## Computed Fermi velocity and maximum atomic spin moment for crystals of the Cu3Au type

The values in the table below are the Fermi velocity and maximum atomic spin moment of 7 crystals of the Cu3Au type, calculated with revPBE using FLEUR MaX-R8.1. The crystal structures themselves had been relaxed beforehand with PBEsol.

| crystal | mean Fermi velocity (×10⁵ m/s) | max. spin moment of an atom (μB) |
|---|---|---|
| AlNi3 | 2.3 | 0.208 |
| VPt3 | 2.7 | 1.385 |
| Mn3Ge | 2.0 | 1.704 |
| GaNi3 | 2.3 | 0.231 |
| FeNi3 | 3.1 | 2.884 |
| MnPt3 | 4.2 | 3.768 |
| Fe3Ge | 2.5 | 2.176 |

The maximum atomic spin moment ranges from 0.208 μB for AlNi3 up to 3.768 μB for MnPt3. The maximum atomic spin moment and the Fermi velocity broadly go together here, so that a larger maximum atomic spin moment usually comes with a higher Fermi velocity. Mn3Ge and AlNi3 go against the trend. With a maximum atomic spin moment of 1.704 μB, Mn3Ge lies above AlNi3 at 0.208 μB, while its Fermi velocity is lower, at 2.0 ×10⁵ m/s against 2.3 ×10⁵ m/s.